Calculations with PBEsol in VASP supply the distance to the site's neighbours and maximum gap near the Fermi level of 10 point defects in crystals that contain tungsten, and these values make up the table below.

```
crystal    crystal structure                             defect  mean distance to neighbours (Å)  max. gap near the Fermi level (eV)
Ba2CaWO6                I4/m         La-doped, cell of 30 atoms                           2.8998                               2.983
W2MoSe2S4                  –  Sb-doped, sheet, cell of 27 atoms                           2.7744                               1.537
WTe2                       –   P-doped, sheet, cell of 36 atoms                           2.4346                               1.115
W2MoSe3S3                  –                     16.7% P, sheet                           2.4138                               1.593
WO2                        –                     4.17% P, sheet                           2.4127                               1.256
HfWO5                 Pmc2_1                              10% P                           2.3973                               0.659
WSb2O6                   P-1         Cl-doped, cell of 36 atoms                           2.3874                               0.777
WO3                   P4/nmm                           12.5% Bi                           2.0392                               1.292
MgWO4                   P2/c         Nb-doped, cell of 24 atoms                           2.0122                               3.315
Ba2ZnWO6               Fm-3m          V-doped, cell of 40 atoms                           1.8933                               2.085
```

The maximum gap near the Fermi level is largest for Nb-doped MgWO4, which reaches 3.315 eV, and smallest for HfWO5 with 10% P, which has 0.659 eV. For these crystals, knowing the maximum gap near the Fermi level tells us little about the distance to the site's neighbours.